For 6 crystals of three elements I computed the volume per atom and density with PW91 in SIESTA. The table gives the results. Unlike the other columns, the mean atomic mass follows directly from the formula.

```
crystal   structure  volume per atom (Å³)  mean atomic mass (u)  density (g/cm³)
CaMg2Sb2      P-3m1                29.054                 66.44              3.8
Cu2SnS3          Cc                20.817                 57.00              4.5
CaZn2Cu3       Cmmm                16.181                 60.25              6.2
Al4Ni3Pt         R3                13.072                 59.89              7.6
ZrHfO4         Pmmn                11.405                 55.62              8.1
Zn2CoAg      P4/mmm                13.796                 74.39              9.0
```

At the top of the range in volume per atom is CaMg2Sb2 with 29.054 Å³, at the bottom ZrHfO4 with 11.405 Å³. Crystals with a larger volume per atom mostly have a lower density. Zn2CoAg and Al4Ni3Pt go against this. Zn2CoAg has the larger volume per atom of the two (13.796 Å³ against 13.072 Å³), but its density of 9.0 g/cm³ is higher than the 7.6 g/cm³ of Al4Ni3Pt. The higher density of Zn2CoAg comes from its heavier atoms. On average they weigh 74.39 u, compared with 59.89 u for Al4Ni3Pt, and this outweighs the larger volume per atom of Zn2CoAg.